# Films with (010) faces and their electron affinity, ionisation energy and minimum direct gap

Below you'll find 17 films with (010) faces with their electron affinity, ionisation energy and minimum direct gap. These are calculated values. The method was PBEsol, run in CP2K 2026.2. I took structures that had already been relaxed with r2SCAN.

```
crystal	crystal structure	film	electron affinity (eV)	ionisation energy (eV)	minimum direct gap (eV)
HfGeO4(010)	Cmmm	6.6 Å	5.3	7.446	2.11
TaVO5(010)	P2_1/m	7.4 Å	5.0	6.651	1.73
NbVO5(010)	Cm	5.6 Å	5.0	6.705	1.84
Ge2SiN4(010)	P2_1/m	6.0 Å	4.8	6.192	1.38
Nb2O5(010)	Pmmn	19.3 Å	4.7	5.893	1.79
MgZn2O3(010)	Imm2	9.7 Å	4.6	6.258	1.71
ZnCd2Hg3Te3S3(010)	Cm	6.5 Å	4.3	5.309	0.96
Ga4CdBi4S(010)	R3m	6.6 Å	4.2	4.390	0.42
Ge2Sb2Te5(010)	Cm	12.0 Å	4.2	4.664	0.59
CuAgS(010)	Pnma	7.9 Å	3.9	5.494	1.62
MgHf2O5(010)	Cmcm	10.3 Å	3.6	7.061	3.49
Sc4InN5(010)	Immm	6.8 Å	3.3	3.932	0.78
ZrHfO4(010)	Pc	10.5 Å	3.1	7.127	4.04
Sc2HfGeO7(010)	Cm	8.8 Å	2.8	6.710	3.91
Li5AlO4(010)	Pmmn	6.4 Å	1.7	4.864	3.17
KClO3(010)	P2_1/m	8.4 Å	1.5	6.592	5.07
RbK2Cl3(010)	Immm	12.7 Å	1.3	6.133	4.86
```

Crystals with a larger minimum direct gap mostly have a higher ionisation energy as well. It is a tendency, not a strict rule. Compare KClO3(010) with HfGeO4(010). KClO3(010) has the larger minimum direct gap of the two, 5.07 eV against 2.11 eV. Its ionisation energy is still lower, 6.592 eV against 7.446 eV. The mean minimum direct gap is 1.00 eV for the 3 crystals that contain sulfur. It is 2.60 eV for all others.